### Point defects in crystals that contain chlorine: maximum atomic spin moment and maximum gap near the Fermi level

All values in the table are calculated results: the maximum atomic spin moment and maximum gap near the Fermi level of 9 point defects in crystals that contain chlorine, obtained with r2SCAN+rVV10 in the unnamed code. We did not relax the structures in this step. They had already been relaxed with r2SCAN.

```
crystal,crystal structure,defect,max. spin moment of an atom (μB),max. gap near the Fermi level (eV)
ThCs2Cl6,P-3m1,"Cs vacancy, cell of 26 atoms",0.067,5.2
LaCl3,P6_3/m,"La vacancy, cell of 23 atoms",0.355,4.0
K2BrClO6,R3m,"Cl vacancy, cell of 69 atoms",0.298,2.1
Cs2PtCl3F3,Fmm2,"Cl vacancy (site 2 of 2), cell of 35 atoms",0.406,1.7
Rb2SnBr3Cl3,Fmm2,"Cl interstitial, cell of 37 atoms",0.470,1.4
Sr2CrClO4,Pbcm,"C interstitial, cell of 33 atoms",1.332,1.3
Li6BrClO2,P4/mmm,"Ni-doped, cell of 30 atoms",0.780,1.2
Cu2WP2Cl2,–,"Cl vacancy, sheet, cell of 27 atoms",0.334,0.6
Cd2AgCCl,P4mm,"Ni-doped, cell of 30 atoms",0.796,0.4
```

In general, the maximum gap near the Fermi level goes down as the maximum atomic spin moment goes up, although not in every case. The Cl interstitial in Rb2SnBr3Cl3 and the Cl vacancy in Cu2WP2Cl2 depart from this pattern. The maximum atomic spin moment is larger for the Cl interstitial in Rb2SnBr3Cl3 (0.470 μB) than for the Cl vacancy in Cu2WP2Cl2 (0.334 μB), yet the maximum gap near the Fermi level of the Cl interstitial in Rb2SnBr3Cl3, at 1.4 eV, is larger than the 0.6 eV found for the Cl vacancy in Cu2WP2Cl2. Looking at the maximum gap near the Fermi level, the two ends are the Cs vacancy in ThCs2Cl6 (5.2 eV) and Ni-doped Cd2AgCCl (0.4 eV).